Calculated Young's modulus, Poisson's ratio and density of crystals of two elements

In the table below, 7 crystals of two elements are listed together with their Young's modulus, Poisson's ratio and density, which were calculated with SOGGA11 using VASP.

```
crystal,structure,Young's modulus (GPa),Poisson's ratio,density (g/cm³)
ThBi,CsCl type,67.32,0.3622,12.76
TaAs,rock salt,144.46,0.3429,11.39
CoSi2,fluorite,156.53,0.3374,4.87
ThBi,NiAs type,73.01,0.3268,10.83
TaN,rock salt,376.61,0.3204,15.21
HfN,NiAs type,441.93,0.2343,13.80
HfN,rock salt,463.94,0.2269,13.83
```

Crystals with a higher Young's modulus mostly have a lower Poisson's ratio. An exception is found in TaAs and ThBi (NiAs type): TaAs has the higher Young's modulus of the two (144.46 GPa against 73.01 GPa), yet its Poisson's ratio is higher than that of ThBi (NiAs type) (0.3429 against 0.3268).